### Notes on volume per atom and density of crystals of three elements

The table below lists the volume per atom and density of 7 crystals of three elements, which I calculated with PBE in VASP 6.6.1. I did not calculate the mean atomic mass. It is fixed by the formula of each crystal.

| crystal | structure | mean atomic mass (u) | volume per atom (Å³) | density (g/cm³) |
|---|---|---|---|---|
| MgTi3O4 | Pm-3m | 28.99 | 9.9 | 4.85 |
| Si2Bi2Se | Cmc2_1 | 110.62 | 31.6 | 5.81 |
| Ga2SiS | P-4m2 | 49.90 | 22.3 | 3.71 |
| Zn4SiN | P4/mmm | 50.60 | 14.9 | 5.63 |
| Sn2TeO2 | P-3m1 | 79.40 | 19.5 | 6.76 |
| BaHf3H2 | P4/mmm | 112.47 | 19.8 | 9.43 |
| WSiB4 | F-43m | 42.53 | 15.5 | 4.56 |

Sorting by density roughly sorts by mean atomic mass too, since higher densities tend to come with higher mean atomic masses. I note MgTi3O4 against Ga2SiS as an exception: the density is 4.85 g/cm³ vs. 3.71 g/cm³, so the density of MgTi3O4 is higher, while its mean atomic mass, 28.99 u, is lower than the 49.90 u I get for Ga2SiS. Why Ga2SiS is less dense than MgTi3O4 despite its heavier atoms: each atom takes up more room (22.3 Å³ against 9.9 Å³). As density is mean atomic mass over volume per atom, this is the whole explanation. I split the table: the 4 crystals that contain silicon average 4.93 g/cm³ in density, the remaining ones 7.01 g/cm³.